# Crystals of space group Imm2: maximum atomic spin moment, degree of spin polarisation near the Fermi level and Fermi velocity

Here we collect 7 crystals of space group Imm2. For each one the table gives the maximum atomic spin moment, degree of spin polarisation near the Fermi level and Fermi velocity, calculated with WC using FLEUR MaX-R8.1. All structures used here were first relaxed with PBEsol.

```
crystal,max. spin moment of an atom (μB),degree of spin polarisation (%),mean Fermi velocity (×10⁵ m/s)
FeNiPt,2.8,32.87,3.353
FeNiPd,2.9,55.91,3.780
FeCoPt,2.7,60.94,2.736
CoNiCu2,1.6,65.98,2.473
Co3Pd,1.8,68.21,3.386
FeCoPd,2.8,73.25,2.533
Ni3Pd,0.7,82.43,1.935
```

If you compare pairs of crystals, the one with the higher Fermi velocity mostly also has the larger maximum atomic spin moment. An example that breaks the pattern: Co3Pd (Fermi velocity 3.386 ×10⁵ m/s, maximum atomic spin moment 1.8 μB) and FeCoPd (Fermi velocity 2.533 ×10⁵ m/s, maximum atomic spin moment 2.8 μB). Although the Fermi velocity of Co3Pd is higher, its maximum atomic spin moment is smaller. FeNiPd comes out on top in Fermi velocity, at 3.780 ×10⁵ m/s, while Ni3Pd sits at the bottom with 1.935 ×10⁵ m/s.